Crystals that contain titanium, mean nearest-neighbour distance and elastic constant C11

The table lists mean nearest-neighbour distance and elastic constant C11 for 13 crystals that contain titanium, calculated with PET-OMat-S in UPET 0.3.1.

| crystal | mean nearest-neighbour distance (Å) | C11 (GPa) |
|---|---|---|
| Ti2CuPt (P4/mmm) | 2.6918 | 172.8 |
| Ti2Si3C5 (P3m1) | 1.9315 | 345.5 |
| TiTaN (P3m1) | 2.1338 | 404.8 |
| TiMoCN (R3m) | 2.1281 | 469.1 |
| Ti3V5C4 (P3m1) | 2.1798 | 183.9 |
| TiV3W8 (P-4m2) | 2.7628 | 317.8 |
| Ti2Si3C5 (R3m) | 1.9359 | 335.9 |
| TiIn3O6 (R3) | 2.0771 | 240.2 |
| Ba2ZrTiO6 (P4mm) | 2.1970 | 277.7 |
| LiTiS2 (R-3m) | 2.5033 | 123.7 |
| TiNbC (P3m1) | 2.1548 | 337.3 |
| Ti2Ta (cubic Laves) | 2.7935 | 148.8 |
| Ti2Al5Co (P4/mmm) | 2.6886 | 210.1 |

Crystals with a higher elastic constant C11 mostly have a smaller mean nearest-neighbour distance. Compare TiV3W8 and Ti3V5C4: elastic constant C11 317.8 GPa against 183.9 GPa, mean nearest-neighbour distance 2.7628 Å against 2.1798 Å. Here the higher elastic constant C11 comes with a mean nearest-neighbour distance that is larger. Of the crystals listed, Ti2Ta has the largest mean nearest-neighbour distance and Ti2Si3C5 (P3m1) the smallest.